The band gaps of 12 crystals that contain tin were calculated with LDA, using SIESTA, and are collected in the table. The crystal structures had been relaxed beforehand with PBE. The mean atomic mass follows from the formula alone and was not calculated.

```
crystal	structure	band gap (eV)	mean atomic mass (u)
YMgAuSn	F-43m	0.000	107
Si8Ge6SnPb5	Pm	0.000	91
MnNi2Sn	Heusler	0.000	73
SnC	zinc blende	0.920	65
Ba2SrSn3O9	Cmmm	0.199	57
HfNbSn2O8	P-4m2	0.000	53
Zn3SnO4	P3m1	0.242	47
GeSnO4	I4_1md	0.408	43
SrCaTiSnO6	I-4	2.741	39
Cu4SiSnO8	P2/m	0.000	38
Si2SnO6	C2	3.046	30
Si3SnO8	Cmmm	2.864	28
```

In most cases, the mean atomic mass is lower where the band gap is larger. SnC and Cu4SiSnO8 depart from this tendency. SnC has the larger band gap (0.920 eV against 0.000 eV), yet its mean atomic mass (65 u) is higher than that of Cu4SiSnO8 (38 u).